Minimum optical phonon frequency, maximum zone-centre phonon frequency without LO shift, lattice parameter a and band gap computed for crystals of space group P3m1 that contain hydrogen

For 6 crystals of space group P3m1 that contain hydrogen, minimum optical phonon frequency, maximum zone-centre phonon frequency without LO shift, lattice parameter a and band gap were calculated with PBE using SIESTA 5.4.2. The results are given below.

| crystal | min. optical phonon at Γ (cm⁻¹) | max. phonon at Γ, no LO shift (cm⁻¹) | a (Å) | band gap (eV) |
|---|---|---|---|---|
| CaGaSnH | 114.91 | 1222 | 4.40 | 0.210 |
| GaSnPbH | -72.71 | 1216 | 4.52 | 0.000 |
| SrGaSnH | 97.84 | 1135 | 4.50 | 0.370 |
| SrGaGeH | 108.31 | 1079 | 4.27 | 0.300 |
| SrGaSiH | 120.65 | 1061 | 4.21 | 0.380 |
| BaAlSiH | 137.94 | 1260 | 4.34 | 0.666 |

Lattice parameter a ranges from 4.21 Å for SrGaSiH to 4.52 Å for GaSnPbH. Crystals with a higher minimum optical phonon frequency mostly have a smaller lattice parameter a. CaGaSnH and SrGaGeH deviate from this tendency. CaGaSnH has the higher minimum optical phonon frequency of the two (114.91 cm⁻¹ against 108.31 cm⁻¹), yet its lattice parameter a is larger than that of SrGaGeH (4.40 Å against 4.27 Å). In the series SrGaSiH 4.21 Å, SrGaGeH 4.27 Å, SrGaSnH 4.50 Å, one element is replaced by the next one down its group at each step, and the lattice parameter a rises at every step. PBE usually underestimates band gaps relative to measurement. In the table below, imaginary phonon frequencies are listed as negative values. A structure with such modes is not dynamically stable as given.